# Crystals of two elements compared by minimum direct gaps

The following table collects calculated minimum direct gaps for 13 crystals of two elements. We obtain them with PBE in PySCF. Before these calculations, the crystal structures were relaxed with r2SCAN. Unlike the other columns, the mean atomic mass comes from the formula alone, not from the calculations.

| crystal | structure | minimum direct gap (eV) | mean atomic mass (u) |
|---|---|---|---|
| HgTe | P3_221 | 0.86 | 164 |
| InP | zinc blende | 0.57 | 73 |
| Li2Te | antifluorite | 3.07 | 47 |
| GaP | zinc blende | 1.78 | 50 |
| Li3P | P6_3/mmc | 2.17 | 13 |
| SiGe | Pmm2 | 0.68 | 50 |
| GaP | wurtzite | 1.37 | 50 |
| ZnSe | zinc blende | 1.31 | 72 |
| InP | wurtzite | 0.62 | 73 |
| IrSb3 | Im-3 | 0.24 | 139 |
| MgO | wurtzite | 3.35 | 20 |
| Li2Se | antifluorite | 3.44 | 31 |
| PdP2 | C2/c | 0.73 | 56 |

The mean atomic mass and the minimum direct gap tend to move in opposite directions: a higher mean atomic mass usually comes with a smaller minimum direct gap. The tendency does not hold for ZnSe and SiGe. Although ZnSe has a higher mean atomic mass (72 u against 50 u), its minimum direct gap is larger than that of SiGe (1.31 eV against 0.68 eV). Of all entries, Li2Se has the largest minimum direct gap, at 3.44 eV, and IrSb3 the smallest minimum direct gap, at 0.24 eV. If we average over the 3 crystals that contain lithium, we obtain a minimum direct gap of 2.89 eV. The remaining crystals give 1.15 eV.